The defect formation energy and maximum shift of a host atom of point defects in crystals that contain bismuth

Using MACE 0.3.16 with MACE-MPA-0, the defect formation energy and maximum shift of a host atom were calculated for 11 point defects in crystals that contain bismuth, and the results are gathered in the table.

\begin{tabular}{lrrrr}
\hline
crystal & crystal structure & defect & defect formation energy (eV) & max. shift of a host atom (Å) \\
\hline
BiSbTe2Se & – & Se vacancy (next to 2 Bi and 4 Sb), sheet, cell of 19 atoms & 1.386 & 0.233 \\
AlBiO3 & R3c & O vacancy, cell of 39 atoms & 5.060 & 0.522 \\
GeBi2Te2Se2 & – & Bi vacancy (next to 3 Se and 3 Te), sheet, cell of 27 atoms & 1.057 & 0.552 \\
RuBi6O12 & R-3 & O vacancy (next to 2 Bi), cell of 37 atoms & 1.444 & 0.294 \\
InBiSe3 & – & Bi vacancy, sheet, cell of 19 atoms & 2.185 & 2.038 \\
NaBiSeS & R3m & Bi vacancy, cell of 27 atoms & 2.968 & 0.260 \\
GaBi & zinc blende & Bi interstitial, cell of 33 atoms & 1.655 & 2.204 \\
In3Bi2Sb & P3m1 & Bi-on-Sb antisite, cell of 24 atoms & 0.264 & 0.075 \\
BiSbSe3 & – & Sb-on-Se antisite (next to 3 Sb), sheet, cell of 35 atoms & 0.872 & 0.101 \\
YMgBiSb & P4/nmm & Mg vacancy, cell of 31 atoms & -0.055 & 0.174 \\
Y2NiPdBi2 & R3m & Ni-on-Pd antisite, cell of 24 atoms & 0.803 & 0.068 \\
\hline
\end{tabular}

The defect formation energy spans from -0.055 eV for the Mg vacancy in YMgBiSb up to 5.060 eV for the O vacancy in AlBiO3. The maximum shift of a host atom and the defect formation energy tend to rise together, with a larger maximum shift of a host atom generally accompanied by a higher defect formation energy. The Bi vacancy in GeBi2Te2Se2 does not fit this tendency: its maximum shift of a host atom is larger than that of the Bi vacancy in NaBiSeS (0.552 Å against 0.260 Å), yet its defect formation energy is lower (1.057 eV against 2.968 eV). On average, the defect formation energy comes to 0.617 eV for the 4 crystals that contain antimony and to 2.167 eV for the others.